For 12 films with (010) faces that contain tungsten, work function and density of states near the Fermi level were calculated with PBE using CP2K 2026.2. The results are listed below. All structures had been relaxed with PBEsol before these calculations.

| crystal | crystal structure | film | work function (eV) | DOS within 0.2 eV of the Fermi level (states/eV per atom) |
|---|---|---|---|---|
| W3Si4Ge2(010) | Fmm2 | 20.6 Å | 4.29 | 0.402 |
| RuWO4(010) | – | 14 Å, O at the surface | 5.24 | 0.410 |
| NbWO4(010) | Cmmm | 10.6 Å | 4.75 | 0.465 |
| Ta4WC5(010) | Immm | 8.8 Å | 3.68 | 0.478 |
| W2Si3Ge(010) | Cmmm | 7.9 Å | 4.46 | 0.547 |
| WSiGe(010) | Pmmn | 12.0 Å | 4.52 | 0.618 |
| NbW2SiGe5(010) | Cm | 7.0 Å | 4.29 | 0.722 |
| VW2Si6(010) | Immm | 7.8 Å | 4.42 | 0.736 |
| TiW4(010) | Fmmm | 9.0 Å | 4.77 | 0.878 |
| NbWMo2(010) | Cmmm | 6.7 Å | 4.90 | 0.986 |
| AgW3(010) | Cmmm | 4.4 Å | 4.50 | 1.032 |
| VW(010) | Cmmm | 4.4 Å | 4.64 | 1.385 |

Values of work function range from 3.68 eV for Ta4WC5(010) to 5.24 eV for RuWO4(010). No clear link between density of states near the Fermi level and work function appears in these data. W3Si4Ge2(010) and RuWO4(010) have nearly the same density of states near the Fermi level, 0.402 states/eV per atom and 0.410 states/eV per atom, but clearly different work function: 4.29 eV against 5.24 eV.